Tabulated mean nearest-neighbour distance and density of states near the Fermi level for single layers

The mean nearest-neighbour distance and density of states near the Fermi level of 8 single layers were calculated with PBE by means of GPAW 26.7.0. The values are reported in the table below.

```
crystal      mean nearest-neighbour distance (Å)  DOS within 0.2 eV of the Fermi level (states/eV per atom)
ZnIn2O4                                   2.0580                                                       0.18
AlGa2Sb3Te9                               2.8764                                                       0.21
WMoTe2S2                                  2.5410                                                       0.34
NbGaTe2Se2                                2.6237                                                       0.47
HfWSe4                                    2.5920                                                       0.52
HfWSeS3                                   2.4803                                                       0.55
TaSbBr                                    2.7597                                                       0.60
NbBrN                                     2.2881                                                       1.41
```

For these crystals, knowledge of the density of states near the Fermi level gives no clear indication of the mean nearest-neighbour distance. The density of states near the Fermi level ranges from 0.18 states/eV per atom for ZnIn2O4 to 1.41 states/eV per atom for NbBrN.